# Computed longitudinal speed of sound, elastic constant C44 and elastic constant C11 across a set of crystals of three elements

Using UPET 0.3.1, the longitudinal speed of sound, elastic constant C44 and elastic constant C11 of the 12 crystals of three elements collected in this table were computed with PET-OMAD-S.

| crystal | structure | longitudinal speed of sound (km/s) | C44 (GPa) | C11 (GPa) |
|---|---|---|---|---|
| HfHg2Se4 | I-4 | 2.2 | 14.7 | 34.9 |
| ZnCd2S3 | P3m1 | 4.4 | 17.8 | 94.1 |
| AgInTe2 | I-42d | 3.2 | 22.2 | 53.2 |
| TiNbMo2 | Heusler | 5.1 | 24.1 | 260.6 |
| SiGe3Sn2 | P3m1 | 4.3 | 25.3 | 97.6 |
| HfW3C4 | P-43m | 4.9 | 29.3 | 301.3 |
| Ba2SnO4 | I4/mmm | 5.1 | 39.5 | 187.4 |
| SiGe3S8 | R-3m | 5.6 | 39.6 | 122.3 |
| Ti2CuRu | P4mm | 5.7 | 86.1 | 224.4 |
| Nb4CN3 | P4/mmm | 7.8 | 108.8 | 497.3 |
| VMo4Si10 | I4/mmm | 8.2 | 162.5 | 353.6 |
| TaWB2 | R-3m | 5.7 | 184.6 | 446.5 |

At the upper end of the range of elastic constant C44 lies TaWB2 with 184.6 GPa, and at the lower end HfHg2Se4 with 14.7 GPa. There is a general tendency for the longitudinal speed of sound to be higher where the elastic constant C44 is higher. This does not hold for HfW3C4 compared with TiNbMo2. With a higher elastic constant C44, 29.3 GPa versus 24.1 GPa, HfW3C4 nonetheless has a lower longitudinal speed of sound, 4.9 km/s versus 5.1 km/s.